## Computed elastic constant C11, Poisson's ratio and volume per atom for crystals of the CsCl type

For 11 crystals of the CsCl type, the elastic constant C11, Poisson's ratio and volume per atom were calculated with MACE-MPA-0, using MACE 0.3.16, and are collected in the table.

| crystal | C11 (GPa) | Poisson's ratio | volume per atom (Å³) |
|---|---|---|---|
| LaHg | 60.21 | 0.3587 | 30.1 |
| CaIn | 47.39 | 0.2185 | 28.9 |
| LuHg | 97.09 | 0.3154 | 24.2 |
| MgSc | 68.63 | 0.2492 | 23.2 |
| YRh | 165.35 | 0.3379 | 20.3 |
| ScAl | 122.42 | 0.2368 | 19.6 |
| InPd | 116.86 | 0.3947 | 17.8 |
| MnAu | 118.75 | 0.4044 | 16.6 |
| ZnCu | 120.72 | 0.3624 | 13.0 |
| FeCo | 311.93 | 0.2761 | 11.7 |
| AlCo | 307.05 | 0.2459 | 11.6 |

Crystals with a higher elastic constant C11 mostly have a smaller volume per atom. Not all crystals follow this pattern. For YRh, the elastic constant C11 is 165.35 GPa and thus higher than the 118.75 GPa of MnAu, while the volume per atom of YRh (20.3 Å³) is larger than that of MnAu (16.6 Å³).